# Calculated maximum shift of a host atom, maximum gap near the Fermi level, defect formation energy and outward shift of the neighbours for a set of point defects in crystals that contain arsenic

This screening covered 9 point defects in crystals that contain arsenic. Their maximum shift of a host atom, maximum gap near the Fermi level, defect formation energy and outward shift of the neighbours were computed with PBE in VASP 6.6.1 and are collected in the table.

\begin{tabular}{lrrrrrr}
\hline
crystal & crystal structure & defect & max. shift of a host atom (Å) & max. gap near the Fermi level (eV) & defect formation energy (eV) & mean outward shift of neighbours (Å) \\
\hline
Al2AsP & P-4m2 & P-on-As antisite, cell of 32 atoms & 0.07 & 1.3 & -0.30 & -0.1 \\
Al3GaAs2P2 & Pm & As-on-P antisite (next to 3 Al and 1 Ga), cell of 32 atoms & 0.07 & 1.4 & 0.26 & 0.1 \\
Ga3In2As2P3 & Cm & In-on-Ga antisite (next to 1 As and 3 P), cell of 30 atoms & 0.14 & 0.5 & 0.32 & 0.1 \\
K2SnAs2S6 & P-3 & As vacancy, cell of 32 atoms & 1.89 & 0.7 & 1.39 & -0.7 \\
BAs & zinc blende & B-on-As antisite, cell of 54 atoms & 0.25 & 1.1 & 2.38 & -0.2 \\
Ga2AsP & R3m & P-on-Ga antisite (next to 1 As and 3 P), cell of 28 atoms & 0.09 & 0.4 & 2.54 & 0.0 \\
Al2SbAs & Cm & As vacancy (site 1 of 2), cell of 31 atoms & 0.89 & 0.3 & 3.61 & -0.2 \\
Al7As3P4 & R3m & As vacancy (site 2 of 3), cell of 41 atoms & 0.39 & 0.6 & 3.75 & -0.3 \\
Al8As5P3 & Cm & As vacancy (site 1 of 5), cell of 31 atoms & 0.47 & 0.4 & 3.80 & -0.2 \\
\hline
\end{tabular}

In this set, a larger maximum shift of a host atom generally comes with a smaller outward shift of the neighbours, although the relation is not strict. The rule does not hold for every pair. Although the In-on-Ga antisite in Ga3In2As2P3 has the larger maximum shift of a host atom (0.14 Å, compared with 0.07 Å for the P-on-As antisite in Al2AsP), its outward shift of the neighbours of 0.1 Å is larger than the -0.1 Å of the P-on-As antisite in Al2AsP. The defects are neutral, and their energies are for atoms exchanged with the pure elements.